Table of minimum direct gap, transverse speed of sound and shear modulus for crystals that contain oxygen

Calculations with AM05 in VASP gave the minimum direct gap, transverse speed of sound and shear modulus shown here for 15 crystals that contain oxygen.

```
crystal                    minimum direct gap (eV)  transverse speed of sound (km/s)  shear modulus (GPa)
Rb2O (antifluorite)                           2.19                              1.48                    9
K2O (antifluorite)                            2.43                              2.35                   13
GaInCu2O4 (P-3m1)                             1.01                              2.63                   44
NaHO (Cmcm)                                   3.00                              2.83                   16
NaHO (P2_1/m)                                 3.00                              2.83                   16
HfGeO4 (I-4m2)                                3.32                              2.95                   61
ScGaCu2O4 (P-3m1)                             1.56                              3.06                   50
BaSnO3 (cubic perovskite)                     1.21                              3.69                   97
TiSiO4 (F-43m)                                4.27                              3.72                   26
Ba2TiSnO6 (Fm-3m)                             2.99                              3.89                  101
Be4Se3O (P-43m)                               1.62                              3.91                   66
BaZrO3 (cubic perovskite)                     3.34                              3.96                   98
SiO2 (P3_221)                                 6.13                              4.11                   42
SrMgO2 (P4/mmm)                               1.94                              4.12                   73
BaTiO3 (cubic perovskite)                     1.81                              4.33                  114
```

The transverse speed of sound is highest for BaTiO3 (4.33 km/s) and lowest for Rb2O (1.48 km/s). Crystals with a higher shear modulus tend to have a higher transverse speed of sound. Against the trend, BaSnO3, although its shear modulus (97 GPa) is higher than that of SiO2 (42 GPa), has a transverse speed of sound of 3.69 km/s, which is lower than the 4.11 km/s of SiO2. Averaged over the 4 crystals that contain barium, the transverse speed of sound is 3.97 km/s. Over the others it is 3.09 km/s.